We consider 6 films with (100) faces. Their mean nearest-neighbour distance and work function were calculated with VASP 6.6.1 at the PBEsol level and are listed below.

```
crystal,crystal structure,film,mean nearest-neighbour distance (Å),work function (eV)
NaLiAsPN4(100),I-4,7.4 Å,1.805,5.86
Nb3Pt2W3Si6Ge4(100),–,"12 Å, Pt at the surface",2.631,4.86
AlFe2B2(100),Cmmm,5.8 Å,1.968,4.83
NbMo2(100),Fmmm,7.9 Å,2.558,4.07
Ba3Li8In4(100),–,"7 Å, Li at the surface",2.956,2.84
FeNi2Cu(100),–,"8 Å, Fe at the surface",2.421,5.12
```

The mean nearest-neighbour distance is largest for Ba3Li8In4(100), at 2.956 Å, and smallest for NaLiAsPN4(100), at 1.805 Å. On the whole, the crystals with the larger work function are those with the smaller mean nearest-neighbour distance.

Nb3Pt2W3Si6Ge4(100) and AlFe2B2(100) form an exception: with work function values of 4.86 eV and 4.83 eV, the mean nearest-neighbour distance of Nb3Pt2W3Si6Ge4(100) (2.631 Å) is larger than that of AlFe2B2(100) (1.968 Å). Although the work function is almost equal for Nb3Pt2W3Si6Ge4(100) (4.86 eV) and AlFe2B2(100) (4.83 eV), the mean nearest-neighbour distance differs markedly, at 2.631 Å against 1.968 Å.